Calculated minimum direct gap, density and maximum zone-centre phonon frequency without LO shift of crystals that contain silicon

We report the minimum direct gap, density and maximum zone-centre phonon frequency without LO shift of 13 crystals that contain silicon, calculated at the PBEsol level with GPAW 26.7.0.

```
crystal	minimum direct gap (eV)	density (g/cm³)	max. phonon at Γ, no LO shift (cm⁻¹)
Ru4Si3Ge (R3)	0.3	8.81	437
Si5Ge3 (Cmm2)	0.3	3.53	482
Si4Ge3Sn (Pmm2)	0.3	4.10	400
SiGe (Ama2)	0.4	3.90	469
Si2GeC (I-42d)	0.4	3.92	702
SiGe2Sn (I-42d)	0.4	4.93	390
Cr2WSi6 (C222)	0.4	6.84	476
SiGe5 (I-4m2)	0.4	4.83	393
Si7Sn (I-42m)	0.5	3.03	500
Sr2CaGa3Si3H3 (R3)	0.8	3.98	1120
Si3PbC4 (Pmm2)	1.1	5.90	837
SiGeSn2O8 (I-4)	1.6	6.40	850
HfSi3O8 (Cmmm)	3.3	5.95	912
```

With 1120 cm⁻¹, the maximum zone-centre phonon frequency without LO shift of Sr2CaGa3Si3H3 is the highest in the set. At the other end, SiGe2Sn has 390 cm⁻¹. In general, minimum direct gap and maximum zone-centre phonon frequency without LO shift rise together in this set. For SiGe2Sn and Si5Ge3, the trend is reversed: 0.4 eV against 0.3 eV in minimum direct gap, but 390 cm⁻¹ against 482 cm⁻¹ in maximum zone-centre phonon frequency without LO shift, so the maximum zone-centre phonon frequency without LO shift of SiGe2Sn is lower. Likewise, SiGe5 shows a larger minimum direct gap than Ru4Si3Ge (0.4 eV versus 0.3 eV), while its maximum zone-centre phonon frequency without LO shift (393 cm⁻¹) is lower than that of Ru4Si3Ge (437 cm⁻¹). On average, maximum zone-centre phonon frequency without LO shift is 515 cm⁻¹ for the 8 crystals that contain germanium and 769 cm⁻¹ for the rest.